## Table of change in volume per atom, distance to the site's neighbours and maximum gap near the Fermi level for hafnium-doped crystals

The following table holds calculated values of the change in volume per atom, distance to the site's neighbours and maximum gap near the Fermi level for 7 hafnium-doped crystals. The calculations were done with r2SCAN+D3(BJ)-ATM in the unnamed code.

\begin{tabular}{lrrrrr}
\hline
crystal & crystal structure & defect & change in volume (\%) & mean distance to neighbours (Å) & max. gap near the Fermi level (eV) \\
\hline
TiS2 & CdI2 type & Hf-doped, cell of 27 atoms & 2.0 & 2.507 & 0.26 \\
InAs & zinc blende & Hf-doped, cell of 54 atoms & 0.6 & 2.593 & 0.29 \\
SnS2 & CdI2 type & Hf-doped, cell of 27 atoms & 0.2 & 2.567 & 1.49 \\
ScPtSb & half-Heusler & Hf-doped, cell of 48 atoms & 0.1 & 2.693 & 0.79 \\
ZrO2 & rutile & Hf-doped, cell of 24 atoms & -0.3 & 2.089 & 4.18 \\
CaF2 & fluorite & Hf-doped, cell of 24 atoms & -0.6 & 2.329 & 7.33 \\
YS2 & C2/m & Hf-doped, cell of 24 atoms & -2.4 & 2.644 & 1.88 \\
\hline
\end{tabular}

A tendency can be seen for the change in volume per atom to be smaller where the maximum gap near the Fermi level is larger. This does not hold for Hf-doped SnS2 and Hf-doped ScPtSb. The maximum gap near the Fermi level of Hf-doped SnS2 is larger (1.49 eV against 0.79 eV), but its change in volume per atom is larger, at 0.2 % against 0.1 %. The largest change in volume per atom in the table is found for Hf-doped TiS2 (2.0 %), and the smallest for Hf-doped YS2 (-2.4 %).